**Table of density, formation energy and mean nearest-neighbour distance for crystals that contain cobalt**

Each of the 10 crystals that contain cobalt in the table was calculated with PBE in the unnamed code, and the columns give the density, formation energy and mean nearest-neighbour distance that came out.

| crystal | structure | density (g/cm³) | formation energy (eV/atom) | mean nearest-neighbour distance (Å) |
|---|---|---|---|---|
| CoAgPdPt | Pmmm | 12.9 | 0.130 | 2.73 |
| Co3PtSiGe3 | Pm | 9.3 | -0.335 | 2.36 |
| FeCo2Ni | P4/mmm | 8.7 | -0.031 | 2.50 |
| Fe3CoNi2 | C2/m | 8.4 | -0.029 | 2.50 |
| MnFe2Co | Imm2 | 8.2 | 0.046 | 2.45 |
| FeCoB2 | I-4m2 | 7.1 | -0.377 | 1.96 |
| Co4Cu7Si | P-43m | 7.1 | 0.513 | 2.35 |
| Nb3Co2NiSi3 | P3m1 | 6.5 | -0.338 | 2.39 |
| Ti2Co2MoSi3 | Cmcm | 6.1 | -0.698 | 2.35 |
| MgCoO2 | Pmn2_1 | 4.0 | -1.606 | 1.98 |

In the mean nearest-neighbour distance column the two ends are CoAgPdPt and FeCoB2: CoAgPdPt has the largest mean nearest-neighbour distance with 2.73 Å, and FeCoB2 the smallest mean nearest-neighbour distance with 1.96 Å. A larger mean nearest-neighbour distance is usually found in the crystals with a higher density, although not in every case. An example that breaks the trend is FeCoB2, which has a higher density than Ti2Co2MoSi3 (7.1 g/cm³ and 6.1 g/cm³) but a mean nearest-neighbour distance that is smaller (1.96 Å and 2.35 Å).